### Density of states near the Fermi level and energy above the bulk of sheets that contain phosphorus

Calculations with rev-vdW-DF2, run in VASP 6.6.1, provide the density of states near the Fermi level and energy above the bulk of the 9 sheets that contain phosphorus in the table below.

```
crystal,form,DOS within 0.2 eV of the Fermi level (states/eV per atom),energy above the bulk (J/m²)
FeCoPBr,single layer,0.69,0.502
Fe2PBr,4 layers,0.70,0.540
Ni2P2Te3S3,single layer,0.42,0.341
Ti2PTe2,2 layers,0.47,0.395
AlCuPBr,4 layers,0.46,0.410
Fe2PCl,4 layers,0.67,0.445
TaInPI,single layer,0.58,0.324
MnCrP2S6,2 layers,0.22,0.322
FeCoPI,single layer,0.62,0.601
```

The density of states near the Fermi level ranges from 0.22 states/eV per atom for MnCrP2S6 to 0.70 states/eV per atom for Fe2PBr. The energy above the bulk and the density of states near the Fermi level tend to rise together: a higher energy above the bulk usually comes with a higher density of states near the Fermi level. AlCuPBr runs against this tendency: its energy above the bulk is higher than that of TaInPI (0.410 J/m² against 0.324 J/m²), yet its density of states near the Fermi level is lower (0.46 states/eV per atom against 0.58 states/eV per atom). Compare FeCoPI with FeCoPBr as well. Here the higher energy above the bulk belongs to FeCoPI (0.601 J/m², while FeCoPBr has 0.502 J/m²), and still FeCoPI shows a lower density of states near the Fermi level, namely 0.62 states/eV per atom against 0.69 states/eV per atom. With 0.324 J/m² and 0.322 J/m², TaInPI and MnCrP2S6 almost match in energy above the bulk, yet they reach a density of states near the Fermi level of 0.58 states/eV per atom and 0.22 states/eV per atom.